Table of volume per atom and formation energy for crystals of space group R3m

For 10 crystals of space group R3m, volume per atom and formation energy as calculated with PET-OMat-S using UPET.

| crystal | volume per atom (Å³) | formation energy (eV/atom) |
|---|---|---|
| GaSb3As4 | 34.1 | 0.035 |
| AgSbTe2 | 37.1 | 0.011 |
| ZnSnSbAs | 29.4 | −0.081 |
| Ga4In3Sb7 | 32.8 | −0.110 |
| Al2GaIn2Sb5 | 32.6 | −0.113 |
| Al2Ga3Sb5 | 30.1 | −0.142 |
| CoNiPdWSi8 | 14.5 | −0.203 |
| CoPdRu2Si8 | 14.8 | −0.319 |
| Nb2GaC | 14.7 | −0.542 |
| Mg5Te2S3 | 27.3 | −1.142 |

Volume per atom ranges from 14.5 Å³ for CoNiPdWSi8 to 37.1 Å³ for AgSbTe2. Crystals with a higher formation energy mostly have a larger volume per atom. Against the trend, CoNiPdWSi8 has a higher formation energy than Mg5Te2S3, −0.203 eV/atom against −1.142 eV/atom, while its volume per atom of 14.5 Å³ is smaller than the 27.3 Å³ of Mg5Te2S3. Crystals that contain antimony (6 of them) average 32.7 Å³ in volume per atom, against 17.8 Å³ for the others.